# Outward shift of the neighbours, maximum shift of a host atom and density of states near the Fermi level for point defects in crystals that contain gold

The table lists 9 point defects in crystals that contain gold. For each, it gives the outward shift of the neighbours, maximum shift of a host atom and density of states near the Fermi level. The values were calculated with PBEsol in the unnamed code.

| crystal | crystal structure | defect | mean outward shift of neighbours (Å) | max. shift of a host atom (Å) | DOS within 0.4 eV of the Fermi level (states/eV per atom) |
|---|---|---|---|---|---|
| LiAuAsCl | Pmmn | As vacancy, cell of 31 atoms | −0.030 | 0.47 | 0.220 |
| LaCuAuGe2 | I-4m2 | Au-on-La antisite, cell of 25 atoms | 0.000 | 0.37 | 0.328 |
| CuAuSn2 | P-6m2 | Au-on-Sn antisite (next to 3 Au and 3 Cu), cell of 32 atoms | −0.017 | 0.07 | 0.342 |
| CoAuSi2 | Pmn2_1 | Si vacancy (site 2 of 2), cell of 31 atoms | −0.057 | 0.42 | 0.354 |
| Sr2AlGa3Au4 | P-4m2 | Ga vacancy (5-fold site), cell of 29 atoms | −0.096 | 0.28 | 0.454 |
| Ni4CuAuSn2 | R-3m | Au-on-Ni antisite (next to 1 Au, 3 Cu, 6 Ni and 4 Sn), cell of 32 atoms | 0.043 | 0.19 | 0.491 |
| Hf2Au | I4/mmm | Au vacancy, −0.75% biaxial strain in the (001) plane, cell of 26 atoms | −0.014 | 0.05 | 0.541 |
| LaAu | Cmcm | La vacancy, −0.5% biaxial strain in the (001) plane, cell of 23 atoms | 0.108 | 0.18 | 0.848 |
| AuPt7 | Fm-3m | Pt vacancy (next to 12 Pt), cell of 31 atoms | −0.062 | 0.06 | 1.244 |

We saw a tendency in the table. Where the density of states near the Fermi level was higher, the maximum shift of a host atom was mostly smaller. The Ga vacancy in Sr2AlGa3Au4 went against this. Its density of states near the Fermi level was higher than that of the Au-on-Sn antisite in CuAuSn2 (0.454 states/eV per atom against 0.342 states/eV per atom). Yet its maximum shift of a host atom was larger: 0.28 Å against 0.07 Å. Of all the crystals, the As vacancy in LiAuAsCl reached the largest maximum shift of a host atom: 0.47 Å. The Au vacancy in Hf2Au had the smallest maximum shift of a host atom: 0.05 Å.